This table covers 8 crystals of space group C2 that contain oxygen. For each, it gives the lattice parameter c, shear modulus, formation energy and longitudinal speed of sound, calculated with PBEsol in GPAW.

| crystal | c (Å) | shear modulus (GPa) | formation energy (eV/atom) | longitudinal speed of sound (km/s) |
|---|---|---|---|---|
| GeC3O8 | 6.1197 | 76.81 | -1.1257 | 7.27 |
| Ge2SnO6 | 5.8800 | 13.73 | -1.5516 | 3.23 |
| V2ZnCdO7 | 4.9463 | 24.14 | -1.9522 | 5.40 |
| TiGe2O6 | 5.7812 | 15.17 | -2.0812 | 3.47 |
| Si3SnO8 | 7.2100 | 23.21 | -2.4108 | 3.82 |
| ScInSi2O7 | 4.7270 | 66.24 | -2.7381 | 7.76 |
| YInSi2O7 | 4.7292 | 58.20 | -2.7717 | 7.06 |
| LaYNb2O8 | 5.1042 | 59.24 | -3.2413 | 6.12 |

In most cases, a higher longitudinal speed of sound goes with a higher shear modulus. ScInSi2O7 and GeC3O8 go against this trend. The longitudinal speed of sound of ScInSi2O7 is higher (7.76 km/s against 7.27 km/s). Yet its shear modulus is lower: 66.24 GPa against 76.81 GPa. For shear modulus, GeC3O8 stands at the top with 76.81 GPa. Ge2SnO6 stands at the bottom with 13.73 GPa.